Using SevenNet-l3i5 in SevenNet, we calculated the defect formation energy and outward shift of the neighbours of 10 nitrogen vacancies, which the table below summarizes.

| crystal | crystal structure | defect | defect formation energy (eV) | mean outward shift of neighbours (Å) |
|---|---|---|---|---|
| SiGe4SnN8 | C2/m | N vacancy (next to 3 Ge and 1 Sn), cell of 27 atoms | 1.2 | -0.059 |
| WN | wurtzite | N vacancy, cell of 35 atoms | 1.3 | -0.178 |
| SiGe5N8 | R-3m | N vacancy (next to 4 Ge), cell of 27 atoms | 2.0 | -0.043 |
| Li2PNO2 | Cmc2_1 | N vacancy, cell of 47 atoms | 2.9 | -0.142 |
| ZrTiN2 | R-3m | N vacancy, cell of 27 atoms | 3.1 | 0.034 |
| Zr2Ti2CN3 | R3m | N vacancy (site 2 of 3), cell of 31 atoms | 3.2 | 0.033 |
| Ti2N2O | Cmc2_1 | N vacancy, cell of 29 atoms | 3.7 | -0.048 |
| Sc3Al4GaN8 | Cm | N vacancy (site 4 of 8), cell of 31 atoms | 4.5 | -0.018 |
| Si2N2O | Cmc2_1 | N vacancy, cell of 29 atoms | 4.6 | -0.119 |
| Si2GeN4 | Pm | N vacancy (site 3 of 8), cell of 27 atoms | 5.2 | -0.086 |

No systematic trend connects the outward shift of the neighbours with the defect formation energy in the table. The defects carry no charge, and their energies assume exchange of atoms with the pure elements.